Films with (110) faces, with calculated mean nearest-neighbour distance and surface energy

For 9 films with (110) faces, the mean nearest-neighbour distance and surface energy were calculated with PET-OMat-S in UPET 0.3.1 and collected in the table below.

| crystal | crystal structure | film | mean nearest-neighbour distance (Å) | surface energy (J/m²) |
|---|---|---|---|---|
| Fe2CoCu(110) | Pmmm | 4.2 Å | 2.4050 | 1.9 |
| RuSi(110) | CsCl type | 8.3 Å | 2.4904 | 1.6 |
| NbP(110) | I4_1md | 4.7 Å | 2.5238 | 1.9 |
| FeRh(110) | CsCl type | 6.3 Å | 2.5558 | 1.9 |
| LiAl(110) | Fd-3m | 4.5 Å | 2.6840 | 0.7 |
| Th(110) | fcc | 7.0 Å | 3.4584 | 1.1 |
| MgHfN2(110) | I-42d | 3.4 Å | 1.9615 | 1.7 |
| GaSb(110) | zinc blende | 17.6 Å | 2.6824 | 0.4 |
| MnGa(110) | P4/mmm | 15.3 Å | 2.6274 | 1.3 |

The table showed a tendency for crystals of larger mean nearest-neighbour distance to have a lower surface energy. Compared with MgHfN2(110), NbP(110) had a larger mean nearest-neighbour distance, 2.5238 Å against 1.9615 Å, but a higher surface energy, 1.9 J/m² against 1.7 J/m², contrary to the tendency.